Calculated density, minimum optical phonon frequency, mean nearest-neighbour distance and maximum zone-centre phonon frequency without LO shift for crystals that contain barium

The table below lists the density, minimum optical phonon frequency, mean nearest-neighbour distance and maximum zone-centre phonon frequency without LO shift of 13 crystals that contain barium, all calculated with MACE-MPA-0+D3(BJ) in MACE 0.3.16.

| crystal | structure | density (g/cm³) | min. optical phonon at Γ (cm⁻¹) | mean nearest-neighbour distance (Å) | max. phonon at Γ, no LO shift (cm⁻¹) |
|---|---|---|---|---|---|
| Cs2BaPbBr6 | P4/mmm | 3.974 | -34 | 3.2555 | 175.72 |
| BaNaIn3P4 | P-43m | 4.013 | 50 | 2.6503 | 368.16 |
| BaIBr | half-Heusler | 4.503 | 83 | 3.4542 | 89.27 |
| BaSrSO | P4/mmm | 4.597 | -162 | 2.8637 | 227.50 |
| BaLiTiNbO6 | F-43m | 4.983 | -239 | 2.1491 | 842.75 |
| BaCaZr2O6 | I-42m | 5.329 | -112 | 2.2168 | 761.84 |
| Ba2SrTi3O9 | Cmmm | 5.718 | -163 | 2.1455 | 754.28 |
| BaSc2HfO6 | P4/mmm | 6.396 | -252 | 2.1414 | 860.82 |
| BaZr2PbO6 | Fm-3m | 6.939 | -142 | 2.2785 | 795.52 |
| BaHfAl2O6 | R32 | 7.026 | -237 | 2.0045 | 757.07 |
| BaCaHf2O6 | P4/mmm | 7.418 | -133 | 2.2344 | 811.38 |
| BaSr2Hf3O9 | P-3m1 | 7.735 | -122 | 2.2302 | 810.93 |
| Ba3Hf2SnO9 | P4/mmm | 7.851 | 69 | 2.2555 | 725.69 |

The largest mean nearest-neighbour distance here belongs to BaIBr, at 3.4542 Å. The smallest mean nearest-neighbour distance belongs to BaHfAl2O6, at 2.0045 Å. Broadly, the crystals with a higher minimum optical phonon frequency are the ones with a larger mean nearest-neighbour distance, though there are exceptions. BaCaZr2O6 doesn't fit that tendency. Its minimum optical phonon frequency is higher than that of BaSrSO (-112 cm⁻¹ against -162 cm⁻¹), yet its mean nearest-neighbour distance is smaller (2.2168 Å against 2.8637 Å).

If you see negative values among the phonon frequencies below, read them as imaginary frequencies. They tell you the structure isn't stable as it stands.